Calculated values of the Fermi velocity and density of states near the Fermi level are presented for 16 crystals of two elements. The calculations were carried out with FLEUR MaX-R8.1 at the LDA (VWN) level. The crystal structures had previously been relaxed with PBEsol.

```
crystal,structure,mean Fermi velocity (×10⁵ m/s),DOS within 0.2 eV of the Fermi level (states/eV per atom)
HfN,rock salt,10.906,0.30
ZrN,rock salt,10.278,0.33
SnPb,P2/c,9.429,0.59
PdBi,NiAs type,8.579,0.48
LaTe,rock salt,6.315,0.70
NiTe2,CdI2 type,5.977,0.53
RuRe,R-3m,5.706,0.98
MnS,rock salt,5.472,0.70
CuO,rock salt,4.755,0.71
Ir3Mo,Cu3Au type,4.688,0.78
GePb,wurtzite,4.232,0.17
MoP,rock salt,3.894,1.19
LaH,NiAs type,3.310,0.68
CrN,rock salt,3.045,0.96
LuY,CsCl type,2.633,2.16
CuF,rock salt,1.579,1.06
```

Of the crystals considered, HfN has the highest Fermi velocity, at 10.906 ×10⁵ m/s, whereas CuF has the lowest, at 1.579 ×10⁵ m/s. In broad terms, the Fermi velocity tends to be lower where the density of states near the Fermi level is higher.

LaTe and GePb run counter to this tendency. The density of states near the Fermi level of LaTe (0.70 states/eV per atom) exceeds that of GePb (0.17 states/eV per atom), whereas the Fermi velocity of LaTe (6.315 ×10⁵ m/s) is higher than that of GePb (4.232 ×10⁵ m/s). The 3 crystals that contain nitrogen have a mean Fermi velocity of 8.076 ×10⁵ m/s, compared with 5.121 ×10⁵ m/s for the remainder.